Below are lattice parameter a and formation energy for 13 crystals of space group P-62m that contain palladium. These are calculated values, obtained with SevenNet-l3i5 in SevenNet. Mean atomic masses are given from the formula and are not calculation results.

| crystal | a (Å) | mean atomic mass (u) | formation energy (eV/atom) |
|---|---|---|---|
| Co2NiPdP2 | 6.121 | 57.5 | -0.3609 |
| Zr3Cu3PdSi2 | 6.361 | 69.7 | -0.6156 |
| Zr3Al3PdRh2 | 7.441 | 74.1 | -0.8378 |
| YAlPd | 7.175 | 74.1 | -0.8907 |
| Zr3Al3Ag2Pd | 6.785 | 75.2 | -0.4766 |
| Zr3CuPd3Si2 | 6.568 | 79.2 | -0.8216 |
| NiPdGe | 6.322 | 79.2 | -0.4284 |
| CoPdGe | 6.174 | 79.3 | -0.3252 |
| Pd6SiGe2 | 6.629 | 90.2 | -0.5831 |
| Zr3Al3PdIr2 | 7.316 | 93.9 | -0.9005 |
| PdPtSi | 6.445 | 109.9 | -0.7043 |
| PdIrGe | 6.451 | 123.8 | -0.3187 |
| PdPtGe | 6.591 | 124.7 | -0.4974 |

A larger lattice parameter a tends to go with a lower formation energy. This is a tendency, not a strict rule. The tendency does not hold for Zr3Al3Ag2Pd and PdPtSi. Here Zr3Al3Ag2Pd has the larger lattice parameter a, 6.785 Å against 6.445 Å, but a higher formation energy, -0.4766 eV/atom against -0.7043 eV/atom. Mean lattice parameter a: 7.179 Å for the 4 crystals that contain aluminium, 6.407 Å for the rest.